Table of surface energy and electron affinity for films with (0001) faces

Below are 10 films with (0001) faces with their surface energy and electron affinity, each calculated with PBEsol using VASP.

```
crystal        crystal structure    film  surface energy (J/m²)  electron affinity (eV)
Si3N4(0001)               P6_3/m   7.3 Å                  2.924                    3.92
MgTiO3(0001)                 R-3   9.2 Å                  1.117                    2.34
Gd2O3(0001)                P-3m1   5.8 Å                  0.866                    2.92
Al2S3(0001)                 R-3c  10.9 Å                  0.253                    5.65
Te(0001)                  P3_121   5.9 Å                  0.227                    4.90
Cu3AuO2(0001)               R-3m  11.6 Å                  0.531                    5.03
Bi2O3(0001)                 R-3c   4.6 Å                  0.548                    2.67
In2S3(0001)                 R-3c   5.9 Å                  0.336                    4.57
Al2O3(0001)                 R-3c  17.4 Å                  1.809                    1.66
AlGaO3(0001)                 R-3   4.4 Å                  1.214                    3.11
```

Of all entries, Al2S3(0001) has the largest electron affinity (5.65 eV) and Al2O3(0001) the smallest electron affinity (1.66 eV). As a rule, the electron affinity is smaller where the surface energy is higher, with some exceptions. One exception involves Si3N4(0001) and MgTiO3(0001). The surface energy of Si3N4(0001) (2.924 J/m²) exceeds that of MgTiO3(0001) (1.117 J/m²), while its electron affinity (3.92 eV) is larger than that of MgTiO3(0001) (2.34 eV). A mean electron affinity of 2.96 eV holds for the 6 crystals that contain oxygen, against 4.76 eV for the rest.